For 10 crystals of space group R-3, we calculated the density and mean nearest-neighbour distance with PET-OMat-S+D3(BJ), using UPET 0.3.1. The results are collected in the table that follows. The mean atomic mass in the table is not a result of the calculations. It follows directly from the chemical formula.

```
crystal    density (g/cm³)  mean atomic mass (u)  mean nearest-neighbour distance (Å)
MgSnO3               5.532                    38                               2.0513
Na2PtO6              5.446                    37                               1.7260
Li2TaNbO6            5.952                    38                               1.9661
BiI3                 5.811                   147                               3.0831
Li8HfO6              4.262                    22                               1.9092
Li2NbBiO6            5.980                    41                               1.9570
MgGeO3               4.872                    29                               1.9078
SiSn3O8              6.901                    43                               1.9126
MgSiO3               3.761                    20                               1.8180
In6WO12              7.367                    56                               2.0407
```

Of all the crystals in the table, BiI3 has the largest mean nearest-neighbour distance, at 3.0831 Å, and Na2PtO6 has the smallest, at 1.7260 Å. Crystals with a larger mean nearest-neighbour distance tend to have a higher mean atomic mass as well. Compare MgSnO3 and SiSn3O8: the mean nearest-neighbour distance is larger for MgSnO3 (2.0513 Å, against 1.9126 Å), while the mean atomic mass is lower (38 u, against 43 u). Consider MgSiO3 1.8180 Å, MgGeO3 1.9078 Å, MgSnO3 2.0513 Å. As one element is replaced by the next heavier member of its group, the mean nearest-neighbour distance increases each time.